For 9 crystals that contain gallium, we calculated the volume per atom and elastic constant C33 with LDA in CP2K, and the results are collected below. The column for mean atomic mass is derived from the formula alone and is not a calculated result.

| crystal | structure | mean atomic mass (u) | volume per atom (Å³) | C33 (GPa) |
|---|---|---|---|---|
| GaAlN2 | R-3m | 31.18 | 8.670 | 617.4 |
| GaN | wurtzite | 41.87 | 11.222 | 402.8 |
| GaCuS2 | P6_3/mmc | 49.35 | 18.578 | 316.0 |
| AlGa2P3 | I-4m2 | 43.23 | 19.815 | 139.1 |
| GaS | P6_3/mmc | 50.89 | 20.652 | 41.5 |
| Ga4TeSe2S | P3m1 | 74.56 | 24.256 | 35.7 |
| GaCd2AgSe4 | I-42m | 89.79 | 25.610 | 73.4 |
| GaIn2SbP2 | P3m1 | 80.51 | 25.817 | 125.8 |
| GaInBi2 | P-4m2 | 150.63 | 33.524 | 60.6 |

Crystals with a higher mean atomic mass mostly show a lower elastic constant C33, with some exceptions. This does not hold for GaCd2AgSe4 and GaS. The mean atomic mass of GaCd2AgSe4 is higher (89.79 u against 50.89 u), but its elastic constant C33 of 73.4 GPa is higher than the 41.5 GPa of GaS. Of all the entries, GaAlN2 comes out with the highest elastic constant C33 (617.4 GPa) and Ga4TeSe2S with the lowest elastic constant C33 (35.7 GPa).